**Band gaps of crystals that contain cadmium**

The band gaps of 11 crystals that contain cadmium were calculated with GPAW at the HSE06@PBE level and are collected in the table. The crystal structures had been relaxed beforehand with r2SCAN. The mean atomic mass is not a calculated result but follows from the formula.

```
crystal         structure  mean atomic mass (u)  band gap (eV)
Cd5Te4Se             Imm2                115.14           1.19
CdRh2O4            spinel                 54.60           2.46
MgCdSe2               R3m                 73.66           2.14
Cd2AgCCl           P4/mmm                 76.03           1.52
InCdS2Br             C2/m                 74.25           2.25
MgCd3O4              Amm2                 53.19           1.63
ZnCd3S4                Pm                 66.36           2.23
CaZn2CdO4            P3m1                 43.41           2.24
Mg2CdWO6             Imm2                 44.09           3.44
Cd6TeSe2S3             Cm                 88.02           1.20
Mg3ZnCd4Te5Se3         Pm                 91.43           1.65
```

In most cases a crystal with a higher mean atomic mass has a smaller band gap. Not every pair fits. InCdS2Br has a mean atomic mass of 74.25 u and MgCd3O4 one of 53.19 u, yet the band gap of InCdS2Br (2.25 eV) is larger than that of MgCd3O4 (1.63 eV). The largest band gap belongs to Mg2CdWO6 (3.44 eV), the smallest band gap to Cd5Te4Se (1.19 eV).